Results for crystals of space group P3m1: Debye temperature and shear modulus

The table lists Debye temperature and shear modulus for 7 crystals of space group P3m1. All values were calculated with GFN1-xTB in tblite.

```
crystal     elastic Debye temperature (K)  shear modulus (GPa)
Si7Ge2Sn7                             219                17.30
GaInAsP                               269                27.08
AlIn3P3N                              275                23.71
Ga6SbAs2P3                            292                28.91
Si5Ge6Sn                              333                33.31
Ga3InP4                               348                35.83
Al3BAs2P2                             418                37.08
```

Al3BAs2P2 has the highest shear modulus in the table, 37.08 GPa. Si7Ge2Sn7 has the lowest shear modulus, 17.30 GPa. The Debye temperature and the shear modulus tend to go together. A higher Debye temperature usually comes with a higher shear modulus. AlIn3P3N and GaInAsP go against this. The Debye temperature of AlIn3P3N is higher, 275 K against 269 K. Yet its shear modulus is lower, 23.71 GPa against 27.08 GPa.